We ran SevenNet-l3i5 calculations in SevenNet 0.13.0 for 12 point defects in crystals that contain niobium, and the table shows the resulting distance to the site's neighbours and change in volume per atom.

```
crystal	crystal structure	defect	mean distance to neighbours (Å)	change in volume (%)
Ti3Nb3Al2C4	P-3m1	25% Zn	2.9867	-0.368
TaNb3As2P2	C2	25% Se	2.6389	1.204
Nb3VC2N2	P3m1	25% Cl	2.6005	4.308
Nb3Co3Si2Ge	P-6	16.7% Ga	2.5888	0.442
NbNiSi	half-Heusler	Pt-doped, cell of 24 atoms	2.5434	1.602
TaNb3P4	Cm	16.7% Ti	2.5266	-0.474
Nb3Mo3C5N	P31m	11.1% Bi	2.4898	2.036
NbMoN2	Imm2	25% S	2.4872	9.900
HfNbCN	R3m	S-doped, cell of 28 atoms	2.4792	3.288
Ti3NbAl2C2	P3m1	S-doped, cell of 32 atoms	2.3223	2.479
Ta2NbWC4	P3m1	Zr-doped, cell of 32 atoms	2.3164	0.901
TaNbO5	P2_1/m	5% N	2.0392	0.304
```

- The largest change in volume per atom in this set belongs to NbMoN2 with 25% S (9.900 %). The smallest belongs to TaNb3P4 with 16.7% Ti (−0.474 %).
- If you compare change in volume per atom with distance to the site's neighbours row by row, no consistent trend shows up.
- Averaged over the 4 crystals that contain nitrogen, the change in volume per atom is 4.883 %. For the remaining crystals it is 0.761 %.